## Computed effective electron mass, volume per atom and density across crystals that contain arsenic

For 11 crystals that contain arsenic, the effective electron mass, volume per atom and density were calculated with AM05, using SIESTA 5.4.2, and the results are collected in the table. The mean atomic mass is given for reference and is obtained from the formula alone.

| crystal | electron mass (mₑ) | volume per atom (Å³) | density (g/cm³) | mean atomic mass (u) |
|---|---|---|---|---|
| AlIn2As3 (Imm2) | 0.03 | 26.7 | 4.998 | 80.2 |
| Al2In3As5 (I-4m2) | 0.03 | 26.5 | 4.846 | 77.3 |
| In5AsP4 (Cm) | 0.03 | 26.5 | 4.842 | 77.3 |
| CdSiAs2 (I-42d) | 0.05 | 24.2 | 4.989 | 72.6 |
| Al5GaSb2As4 (P1) | 0.10 | 25.1 | 4.116 | 62.3 |
| Ga8SbAsP6 (Cm) | 0.10 | 21.9 | 4.463 | 58.8 |
| AlGa2AsP2 (P3m1) | 0.13 | 21.4 | 3.916 | 50.5 |
| Al4As3P (Pmm2) | 0.30 | 22.5 | 3.354 | 45.5 |
| Ca3AsCl3 (Pm-3m) | 0.42 | 26.6 | 2.689 | 43.1 |
| Mg3AsP (Cmme) | 0.11 | 23.1 | 2.576 | 35.8 |
| Mg4AsNCl2 (I-4m2) | 0.19 | 18.1 | 2.954 | 32.1 |

Splitting the table into the 3 crystals that contain indium and the rest gives mean effective electron mass values of 0.03 mₑ and 0.17 mₑ. The effective electron mass and the mean atomic mass move mostly in opposite directions: a larger effective electron mass usually goes with a lower mean atomic mass. The tendency does not hold for Al4As3P compared with Mg3AsP. With 0.30 mₑ its effective electron mass is larger than the 0.11 mₑ of Mg3AsP, while its mean atomic mass of 45.5 u is higher than 35.8 u. Likewise, the effective electron mass of Ca3AsCl3 is larger than that of Mg4AsNCl2, with 0.42 mₑ against 0.19 mₑ, while the mean atomic mass of Ca3AsCl3 is higher, at 43.1 u against 32.1 u.